Calculations with HSE06@PBE in GPAW 26.7.0 provided the band gaps for the 9 crystals of space group Imm2 in the following table. All calculations use structures relaxed beforehand with PBEsol. Mean atomic masses were obtained from the formulas, not from the calculations.

| crystal | mean atomic mass (u) | band gap (eV) |
|---|---|---|
| Si7Ge3 | 41.4 | 0.99 |
| AlB2P3 | 23.6 | 1.12 |
| Al2GaIn2As5 | 72.8 | 1.29 |
| ZnCd2Se3 | 87.9 | 1.61 |
| ZnCd2Te3 | 112.2 | 1.63 |
| Al4GaAs5 | 55.2 | 2.07 |
| Al2GaAs2P | 50.8 | 2.11 |
| ZnCd2S3 | 64.4 | 2.32 |
| P3N5 | 20.4 | 4.11 |

No clear connection between band gap and mean atomic mass appears in these data. The band gap shows no steady trend along ZnCd2S3 2.32 eV, ZnCd2Se3 1.61 eV, ZnCd2Te3 1.63 eV, where a single element is replaced by the next one down its group.